Mean nearest-neighbour distance and density of crystals that contain hafnium

The mean nearest-neighbour distance and density of 12 crystals that contain hafnium were calculated with MACE-MPA-0. The program was MACE. The results are in the table. The mean atomic mass is not a calculated result. It follows from the formula.

| crystal | structure | mean nearest-neighbour distance (Å) | mean atomic mass (u) | density (g/cm³) |
|---|---|---|---|---|
| ZrHf4GeO12 | I222 | 1.898 | 59.4 | 4.3 |
| HfSi3Ge2N8 | Pm | 1.785 | 37.1 | 5.1 |
| HfNbGe2O6 | P4/mmm | 2.146 | 51.3 | 6.2 |
| Sr4ZrHf2NbO12 | I4/mmm | 2.226 | 54.2 | 6.3 |
| HfNbGe2O8 | P422 | 1.884 | 45.4 | 7.3 |
| ZrHf2TiO8 | P1 | 1.999 | 52.0 | 7.4 |
| HfTi5Sn4 | P4/m | 2.758 | 89.3 | 7.6 |
| NaLaHf2O6 | Imm2 | 2.145 | 61.5 | 7.6 |
| CeHfO4 | P4/mmm | 2.252 | 63.8 | 8.7 |
| HfNb2VC4 | R3m | 2.211 | 57.9 | 8.7 |
| Hf4NbN5 | I4/mmm | 2.226 | 87.7 | 12.6 |
| HfOs | CsCl type | 2.818 | 184.4 | 17.8 |

There is a trend. A larger mean nearest-neighbour distance tends to go with a higher mean atomic mass. The trend fails for HfNbGe2O6 and ZrHf4GeO12. Their mean nearest-neighbour distance values are 2.146 Å and 1.898 Å. Their mean atomic mass values are 51.3 u and 59.4 u. The mean atomic mass of HfNbGe2O6 is lower, although its mean nearest-neighbour distance is larger. Likewise, Sr4ZrHf2NbO12 does not follow the trend when set beside NaLaHf2O6. It has a larger mean nearest-neighbour distance (2.226 Å against 2.145 Å). Yet its mean atomic mass is lower (54.2 u against 61.5 u). The mean nearest-neighbour distance ranges from 1.785 Å for HfSi3Ge2N8 to 2.818 Å for HfOs.